Calculated minimum direct gap, ionisation energy and electron affinity of 11 films with (11-20) faces. Method LAK, program VASP 6.6.1. Prior structure relaxation: PBE.

| crystal | crystal structure | film | minimum direct gap (eV) | ionisation energy (eV) | electron affinity (eV) |
|---|---|---|---|---|---|
| Al4InAs2P3(11-20) | R3m | 6.0 Å | 0.903 | 5.722 | 4.845 |
| InN(11-20) | wurtzite | 7.1 Å | 0.858 | 5.585 | 4.819 |
| In2PN(11-20) | P3m1 | 7.8 Å | 0.968 | 5.548 | 4.580 |
| ScAl2InN4(11-20) | R-3m | 6.2 Å | 0.429 | 4.695 | 4.315 |
| B2PN(11-20) | R3m | 8.7 Å | 1.563 | 5.068 | 4.288 |
| Al2SbAs(11-20) | R3m | 12.7 Å | 1.702 | 5.166 | 3.987 |
| GaInSb2(11-20) | R3m | 11.4 Å | 0.727 | 4.687 | 3.960 |
| NaBiTeSe(11-20) | R3m | 6.5 Å | 0.876 | 4.782 | 3.957 |
| In2BiSb(11-20) | R3m | 9.5 Å | 0.605 | 4.468 | 3.863 |
| K4ZnP2(11-20) | R-3m | 11.3 Å | 0.797 | 2.819 | 2.031 |
| CsRbICl(11-20) | R3m | 7.7 Å | 3.821 | 5.316 | 1.510 |

Ionisation energy ranges from 2.819 eV for K4ZnP2(11-20) to 5.722 eV for Al4InAs2P3(11-20). Mostly, a crystal with a larger electron affinity also has a higher ionisation energy. For ScAl2InN4(11-20) the electron affinity is larger than for CsRbICl(11-20) (4.315 eV, 1.510 eV), but the ionisation energy is lower (4.695 eV, 5.316 eV).